## Formation energy and mean nearest-neighbour distance of crystals of space group Pm

We consider 13 crystals of space group Pm. Their formation energy and mean nearest-neighbour distance were calculated at the r2SCAN level with the unnamed plane-wave code and are listed in the table.

| crystal | formation energy (eV/atom) | mean nearest-neighbour distance (Å) |
|---|---|---|
| Ni5Pd3Si2Ge6 | -0.330 | 2.3726 |
| Ni2Pd2Ir4Si5Ge3 | -0.522 | 2.4023 |
| Al2Ga4In2As5N3 | -0.315 | 2.1422 |
| Ta3VO10 | -2.905 | 1.8379 |
| Si3GeSn2P8 | 0.103 | 2.2986 |
| TiTa2CN2 | -1.051 | 2.0859 |
| Al8FeRuOs2 | -0.467 | 2.5478 |
| Ni2Pt2SiGe3 | -0.409 | 2.3949 |
| GaIn2BSb4 | 0.084 | 2.5309 |
| CoNi3Si4 | -0.472 | 2.2573 |
| PdPtSiGe | -0.525 | 2.4592 |
| Cu4Bi3SbS8 | -0.367 | 2.3575 |
| Al2In2BiAs3 | -0.346 | 2.5356 |

The highest formation energy in the table belongs to Si3GeSn2P8 (0.103 eV/atom), and the lowest to Ta3VO10 (-2.905 eV/atom). The formation energy does not follow the mean nearest-neighbour distance in any evident way here.